Lattice parameter a and lattice parameter b of crystals of space group Fmmm that contain molybdenum

The table lists the lattice parameter a and lattice parameter b of 11 crystals of space group Fmmm that contain molybdenum, calculated with EAM in LAMMPS.

| crystal | a (Å) | b (Å) |
|---|---|---|
| Ta2Mo3 | 3.198 | 4.5373 |
| TaMo4 | 3.174 | 4.4897 |
| W4Mo | 3.164 | 4.4744 |
| W2Mo | 3.164 | 4.4734 |
| W3Mo2 | 3.161 | 4.4707 |
| WMo2 | 3.159 | 4.4668 |
| W2Mo3 | 3.158 | 4.4668 |
| W3Mo4 | 3.158 | 4.4670 |
| TiMo2 | 3.156 | 4.5326 |
| WMo4 | 3.155 | 4.4625 |
| FeMo2 | 3.115 | 4.3518 |

Lattice parameter b and lattice parameter a tend to rise together in this table. TiMo2 and W3Mo2 do not fit. The lattice parameter b is larger for TiMo2 (4.5326 Å against 4.4707 Å), while the lattice parameter a of TiMo2 is smaller (3.156 Å against 3.161 Å).